Table of maximum atomic spin moment and formation energy for 12 crystals of space group R-3m. The calculations were done in VASP 6.6.1 with PBE+U. For the mean atomic mass, the formula is all we need, so it isn't a result of the calculations.

| crystal | mean atomic mass (u) | max. spin moment of an atom (μB) | formation energy (eV/atom) |
|---|---|---|---|
| SrCr4O8 | 32.6 | 2.87 | -2.36 |
| Eu5Mn2Si6 | 79.9 | 6.87 | -0.08 |
| V3MnCu4O8 | 36.9 | 4.44 | -1.52 |
| Eu3Pt7B2 | 153.6 | 6.74 | -0.80 |
| Gd2Mn12Co5 | 66.8 | 6.96 | 0.04 |
| Rb4CoNi3F12 | 40.2 | 2.78 | -2.65 |
| K2NaV3F12 | 26.8 | 1.90 | -3.21 |
| SrMn4O8 | 33.5 | 4.47 | -2.14 |
| Cs3Mn2NiF9 | 49.2 | 4.66 | -2.89 |
| Y4V3SnO14 | 38.7 | 1.02 | -3.19 |
| Cr3Co2NiO8 | 32.9 | 2.88 | -1.89 |
| NbCr3Ag2O8 | 42.3 | 3.00 | -2.01 |

Gd2Mn12Co5 comes out with the largest maximum atomic spin moment, 6.96 μB. The smallest maximum atomic spin moment belongs to Y4V3SnO14, at 1.02 μB. On the whole, crystals with a larger maximum atomic spin moment also have a higher formation energy, though not every pair follows this. Cs3Mn2NiF9 and Cr3Co2NiO8 don't fit this. The maximum atomic spin moment of Cs3Mn2NiF9 is larger (4.66 μB vs. 2.88 μB), but its formation energy of -2.89 eV/atom is lower than the -1.89 eV/atom of Cr3Co2NiO8.